# Calculated formation energy and volume per atom for crystals of space group Cmmm

The following formation energy and volume per atom of 16 crystals of space group Cmmm were calculated with CP2K at the PBE level. The mean atomic mass needs no calculation of the crystal and is derived from the formula alone.

| crystal | formation energy (eV/atom) | volume per atom (Å³) | mean atomic mass (u) |
|---|---|---|---|
| TiSi3O8 | -2.6060 | 8.721 | 21.7 |
| MoS2O9 | -0.6107 | 11.827 | 25.3 |
| La2ScAl3O9 | -3.0923 | 10.639 | 36.5 |
| Ca3Zr2HfO9 | -3.2093 | 14.086 | 41.7 |
| NiSi | -0.2423 | 11.488 | 43.4 |
| Al3Ni2Cu | -0.5125 | 12.502 | 43.6 |
| W2SO9 | -1.4091 | 13.325 | 45.3 |
| TiIrO4 | -1.8686 | 10.857 | 50.7 |
| MoTe2S9 | 0.3124 | 29.115 | 53.3 |
| W2MoS3O6 | -1.1841 | 18.550 | 54.7 |
| W2SeS6O3 | -0.3406 | 22.249 | 57.3 |
| TaInO4 | -2.3212 | 12.724 | 60.0 |
| ZrHfS2O2 | -2.3928 | 17.158 | 61.0 |
| TaSbO4 | -2.0244 | 13.981 | 61.1 |
| VMo3 | -0.0704 | 15.306 | 84.7 |
| MgCdSn2Se4 | -0.5924 | 25.550 | 86.3 |

A larger volume per atom generally goes with a higher mean atomic mass across these crystals. The tendency does not hold for MoTe2S9 and TaSbO4. With a larger volume per atom (29.115 Å³ against 13.981 Å³), MoTe2S9 still has a lower mean atomic mass (53.3 u against 61.1 u).

The comparison of Ca3Zr2HfO9 with TiIrO4 gives one more exception. Although Ca3Zr2HfO9 has the larger volume per atom of the two, 14.086 Å³ against 10.857 Å³, its mean atomic mass of 41.7 u is lower than the 50.7 u found for TiIrO4. MoTe2S9 has the largest volume per atom in the table (29.115 Å³), and TiSi3O8 has the smallest volume per atom (8.721 Å³). Whether all of these crystals can be made is beyond what such calculations show. A few exist only as computed structures.